Listed below are 11 crystals that contain carbon together with their formation energy and Fermi velocity, as calculated in the unnamed code at the r2SCAN level.

| crystal | formation energy (eV/atom) | mean Fermi velocity (×10⁵ m/s) |
|---|---|---|
| Ti2CN (R-3m) | -1.5354 | 6.222 |
| Ti2AsC (R-3m) | -0.9645 | 3.573 |
| TiNbCN (Pmm2) | -0.8161 | 2.779 |
| HfWCN (P3m1) | -0.6872 | 3.622 |
| TiNbC (P3m1) | -0.6696 | 2.700 |
| TiWC (R3m) | -0.4423 | 2.601 |
| NbMoSiC (P3m1) | -0.2063 | 2.742 |
| HfWC2 (P-3m1) | -0.1980 | 4.019 |
| ZrAlC2 (R-3m) | -0.1775 | 4.520 |
| VWC2 (P-4m2) | 0.1586 | 3.821 |
| Hg2C (antifluorite) | 1.5730 | 4.888 |

Across the table, the formation energy does not follow the Fermi velocity in any clear way. Of the crystals listed, Hg2C has the highest formation energy (1.5730 eV/atom) and Ti2CN the lowest (-1.5354 eV/atom). The 5 crystals that contain titanium have a mean formation energy of -0.8856 eV/atom, the others a mean of 0.0771 eV/atom.